This table collects calculated band gap and maximum atomic spin moment for 12 crystals that contain chromium, obtained with LDA as implemented in CP2K 2026.2. Structural relaxation preceded the calculations and was done with r2SCAN. The mean atomic mass is not a result of the calculations but follows directly from the formula.

```
crystal	structure	band gap (eV)	max. spin moment of an atom (μB)	mean atomic mass (u)
Cr3NiBi4	P-3m1	0.00	3.8	131
Na3CrI6	P-31c	1.22	3.4	88
Cr3NiSb4	P-3m1	0.00	3.5	88
Cr3NiAs4	P-3m1	0.00	3.0	64
CsCrS2	R-3m	0.93	3.3	62
Na3CrBr6	P-31c	1.47	3.3	60
NaCrSe2	R-3m	0.57	3.4	58
CrCuS2	R3m	0.19	3.2	45
TiCrCuS4	Imma	0.00	3.1	42
KCrS2	R-3m	0.96	3.3	39
Cr2FeO4	spinel	0.00	0.0	32
MgCr2O4	I4_1/amd	1.21	2.9	27
```

There is a tendency for the mean atomic mass to be higher where the maximum atomic spin moment is larger. Compared with Cr3NiAs4, KCrS2 has the larger maximum atomic spin moment (3.3 μB against 3.0 μB), but its mean atomic mass, 39 u, is lower than the 64 u of Cr3NiAs4. In the data for NaCrSe2 and CsCrS2, too, the tendency does not hold. The maximum atomic spin moment is larger for NaCrSe2 (3.4 μB) than for CsCrS2 (3.3 μB), yet the mean atomic mass of NaCrSe2 is lower, with 58 u against 62 u. For Cr3NiAs4 3.0 μB, Cr3NiSb4 3.5 μB, Cr3NiBi4 3.8 μB, which differ only in one element taken down a group, the maximum atomic spin moment grows at each step. Among these crystals, the largest maximum atomic spin moment belongs to Cr3NiBi4, at 3.8 μB, and the smallest to Cr2FeO4, at 0.0 μB.